**How chlorine-doped crystals differ in distance to the site's neighbours, substitution energy and change in volume per atom**

Collected below are 11 chlorine-doped crystals and their distance to the site's neighbours, substitution energy and change in volume per atom, each value the result of a PET-OMat-S calculation in UPET.

```
crystal    crystal structure                                                                defect  mean distance to neighbours (Å)  substitution energy (eV)  change in volume (%)
ZrTe               NiAs type                                            Cl-doped, cell of 36 atoms                             2.86                     0.262                  -1.1
SrHBr                 P4/nmm                                            Cl-doped, cell of 48 atoms                             3.23                    -0.524                  -0.6
PdTe2              CdI2 type  Cl-doped, +0.8% biaxial strain in the (0001) plane, cell of 27 atoms                             2.71                    -0.325                  -0.2
SnPbSeS                 Pmm2                                            Cl-doped, cell of 32 atoms                             3.14                    -0.543                   0.6
Mg2ZnCdS4                R3m                                            Cl-doped, cell of 32 atoms                             2.65                     0.183                   0.7
CdHgS2                  P3m1                                            Cl-doped, cell of 36 atoms                             2.92                    -0.827                   1.2
HfTiN2                P4/mmm     Cl-doped, +2% biaxial strain in the (001) plane, cell of 32 atoms                             2.44                     4.953                   1.2
GaAs             zinc blende                                            Cl-doped, cell of 54 atoms                             2.77                     0.243                   1.2
In2TeSe                 R-3m                                            Cl-doped, cell of 28 atoms                             3.16                    -0.634                   1.5
Pb2SeS                  R-3m                                            Cl-doped, cell of 28 atoms                             3.19                    -0.766                   1.6
CdAg2SiS4             Pmn2_1                                            Cl-doped, cell of 32 atoms                             2.13                    -0.032                   1.7
```

By and large, the higher the substitution energy, the smaller the distance to the site's neighbours. Cl-doped SrHBr and Cl-doped CdHgS2 go against this tendency. Cl-doped SrHBr has the higher substitution energy (-0.524 eV against -0.827 eV), yet its distance to the site's neighbours is larger than that of Cl-doped CdHgS2: 3.23 Å compared with 2.92 Å.

Likewise, the substitution energy of Cl-doped ZrTe is higher than that of Cl-doped CdAg2SiS4, 0.262 eV compared with -0.032 eV, and still its distance to the site's neighbours is larger: 2.86 Å for Cl-doped ZrTe, 2.13 Å for Cl-doped CdAg2SiS4. Looking at substitution energy alone, Cl-doped HfTiN2 leads with 4.953 eV, and Cl-doped CdHgS2 trails with -0.827 eV.